### Computed formation energy and density of crystals of space group I4/mmm

What you see in the table are the formation energy and density of 10 crystals of space group I4/mmm, calculated with PBE using CP2K 2026.2. The column with the mean atomic mass needs no calculation at all. You can read it off the formula.

```
crystal     formation energy (eV/atom)  mean atomic mass (u)  density (g/cm³)
ZrW2N3                         -0.4960                 83.49             12.9
Bi2SO2                         -0.9110                 96.40              8.6
Hf4TaN5                        -1.7095                 96.49             14.1
PbSb2As2O9                     -0.8039                 53.18              5.5
Zn4PbS5                        -0.4448                 62.90              5.5
Zr2GeO6                        -2.4729                 39.01              6.0
Nb2Se5                         -0.3061                 82.95              3.4
Sr3Zr2O7                       -3.1763                 46.44              5.0
Bi2TeO2                        -0.8458                115.51              9.0
GeBi4                           0.2082                181.71              9.9
```

As a rough pattern, crystals with a higher density also tend to have a higher mean atomic mass, though not every pair follows it. Not every pair fits. For Zr2GeO6 the density is 6.0 g/cm³ and for Nb2Se5 it is 3.4 g/cm³, so Zr2GeO6 is ahead there. Its mean atomic mass, however, is lower: 39.01 u for Zr2GeO6, 82.95 u for Nb2Se5. Compare the volumes per atom: 40.382 Å³ for Nb2Se5 and 10.748 Å³ for Zr2GeO6. The extra room in Nb2Se5 more than makes up for its heavier atoms, and because density is mean atomic mass over volume per atom, that explains why Nb2Se5 is less dense. Of all the crystals here, Hf4TaN5 has the highest density, at 14.1 g/cm³, and Nb2Se5 has the lowest, at 3.4 g/cm³.